Table of formation energy and volume per atom for crystals of three elements

Calculations with SevenNet-0+D3(BJ) in SevenNet gave the formation energy and volume per atom shown here for 15 crystals of three elements. The mean atomic mass is not a calculated result. It follows from the chemical formula.

\begin{tabular}{lrrr}
\hline
crystal & formation energy (eV/atom) & mean atomic mass (u) & volume per atom (Å³) \\
\hline
KAlF4 (Cmmm) & -3.269 & 24 & 14.68 \\
ZrSiO4 (I4\_1md) & -2.910 & 31 & 10.39 \\
Ta5NbO15 (P1) & -2.763 & 59 & 13.07 \\
Si3SnO8 (P3) & -2.456 & 28 & 17.48 \\
AlGaO3 (Cc) & -2.431 & 29 & 13.91 \\
ScBiO3 (Pmm2) & -2.346 & 60 & 14.53 \\
AlAuF4 (Cmmm) & -2.281 & 50 & 14.32 \\
SiGeO4 (Cmmm) & -2.244 & 27 & 8.72 \\
MgZn3O4 (Cm) & -1.797 & 36 & 12.10 \\
Zr3HfSe8 (P-42m) & -1.217 & 90 & 23.10 \\
NbS2Cl2 (C2/m) & -1.173 & 46 & 19.94 \\
InBrO (Fddd) & -1.086 & 70 & 17.86 \\
Si2CN4 (P2\_1/m) & -0.541 & 18 & 9.12 \\
Au2BrCl (I4\_1md) & -0.211 & 127 & 26.71 \\
In2AsP (R3m) & -0.167 & 84 & 26.81 \\
\hline
\end{tabular}

Crystals with a higher mean atomic mass tend to have a larger volume per atom. The tendency does not hold in every case. Compare Ta5NbO15 and Si3SnO8: the former has the higher mean atomic mass (59 u against 28 u), but its volume per atom is smaller (13.07 Å³ against 17.48 Å³). The 4 crystals that contain silicon have a mean volume per atom of 11.43 Å³, the remaining ones a mean of 17.91 Å³. Across the table, the volume per atom ranges from 8.72 Å³ for SiGeO4 to 26.81 Å³ for In2AsP.